What you see in the table are the formation energy, density and mean nearest-neighbour distance of 17 crystals that contain copper, calculated with rMS-RPBEl using VASP 6.6.1.

```
crystal	formation energy (eV/atom)	density (g/cm³)	mean nearest-neighbour distance (Å)
CuAg2 (I4/mcm)	0.11	9.79	2.575
CuAg3 (Cu3Au type)	0.07	10.12	2.821
Cu2Ag (cubic Laves)	0.07	9.59	2.572
Cu2Sn (cubic Laves)	0.01	8.87	2.680
Cu2Pt (cubic Laves)	-0.03	14.26	2.503
InCu2 (cubic Laves)	-0.04	9.09	2.644
Al2Cu (I4/mcm)	-0.20	4.41	2.527
Ti3Co4Cu (R-3m)	-0.33	7.48	2.457
SrCuAgGe2 (I-4m2)	-0.35	6.62	2.729
SrCuAuGe2 (I-4m2)	-0.46	8.13	2.723
Zr3Al3NiCu2 (P-62m)	-0.56	6.08	2.578
Zr3Al3Cu2Rh (P-62m)	-0.63	6.38	2.613
CaCuAs (P-62m)	-0.70	5.13	2.750
Zr3Al3Cu2Pt (P-62m)	-0.70	7.34	2.621
CaCuAs (P4/nmm)	-0.72	4.97	2.715
CaCuAs (I4_1md)	-0.75	4.77	2.652
CaCuAs (P6_3/mmc)	-0.80	4.82	2.662
```

Roughly speaking, the crystals that have the higher density are also the ones with the higher formation energy, though there are exceptions. Zr3Al3Cu2Pt and Al2Cu go against the trend. Zr3Al3Cu2Pt has the higher density of the two (7.34 g/cm³ versus 4.41 g/cm³), but its formation energy of -0.70 eV/atom is lower than the -0.20 eV/atom we get for Al2Cu. A quick split helps here: the 4 crystals that contain calcium come to 4.92 g/cm³ in mean density, the others to 8.32 g/cm³.